## Minimum direct gaps of crystals of space group R3m

Values: minimum direct gaps of 9 crystals of space group R3m, obtained from PBE calculations run in FLEUR MaX-R8.1. Structures: relaxed with r2SCAN before these calculations. No calculation is needed for the mean atomic mass: the formula gives it.

```
crystal   mean atomic mass (u)  minimum direct gap (eV)
CdHgS2                   94.28                      0.2
Cd2TeSe                 107.85                      0.2
Si3Sn                    50.74                      0.4
GeTe                    100.11                      0.8
Lu3AsSe3                119.53                      1.0
Lu2YAlN4                 65.23                      1.1
Si3Ge                    39.22                      1.1
YSc2AlN4                 32.73                      1.3
NaNbO3                   32.78                      3.4
```

Broadly, minimum direct gap and mean atomic mass run opposite, so a larger minimum direct gap usually means a lower mean atomic mass. Lu3AsSe3 goes against this: its minimum direct gap is larger than that of CdHgS2 (1.0 eV against 0.2 eV), yet its mean atomic mass is higher (119.53 u against 94.28 u).